### Computed values of bulk modulus, longitudinal speed of sound, minimum optical phonon frequency and volume per atom for crystals of space group Cmc2_1

The following table gives 14 crystals of space group Cmc2_1 together with their bulk modulus, longitudinal speed of sound, minimum optical phonon frequency and volume per atom, as obtained from PET-OMat-S calculations run in UPET.

```
crystal      bulk modulus (GPa)  longitudinal speed of sound (km/s)  min. optical phonon at Γ (cm⁻¹)  volume per atom (Å³)
CsKTe3                    11.68                               2.127                               23                  44.1
Ba2PbP2                   30.78                               3.007                               38                  33.1
Ag2GeTe3                  39.00                               3.080                               18                  32.3
MgCd2Se2S                 47.21                               3.938                               40                  27.5
Li2La2Si2Pb               53.69                               4.181                               48                  23.4
MgCdHgO3                  92.39                               4.216                               22                  15.8
Sr2ZnAsP                  43.71                               4.291                               69                  26.7
Cu2GeSe2S                 63.08                               4.388                               48                  21.0
Li2La2GaSi2               55.95                               4.842                               59                  21.7
Pd4Si3Ge                 135.19                               5.040                               69                  15.5
Al3As2P                   71.40                               6.310                               79                  22.6
ZrTi3Si4                 142.15                               7.553                              138                  15.7
MoCS                     217.37                               7.774                              203                  11.8
CrMo2N3                  290.69                               7.973                              111                   9.5
```

- CrMo2N3 stands out with the highest bulk modulus in the table (290.69 GPa), while the lowest bulk modulus belongs to CsKTe3 (11.68 GPa).
- If you sort the table by volume per atom, you will find that a larger volume per atom generally means a lower bulk modulus.
- One exception is worth pointing out: MgCd2Se2S has a larger volume per atom than Sr2ZnAsP (27.5 Å³ against 26.7 Å³), but its bulk modulus is higher, 47.21 GPa compared with 43.71 GPa.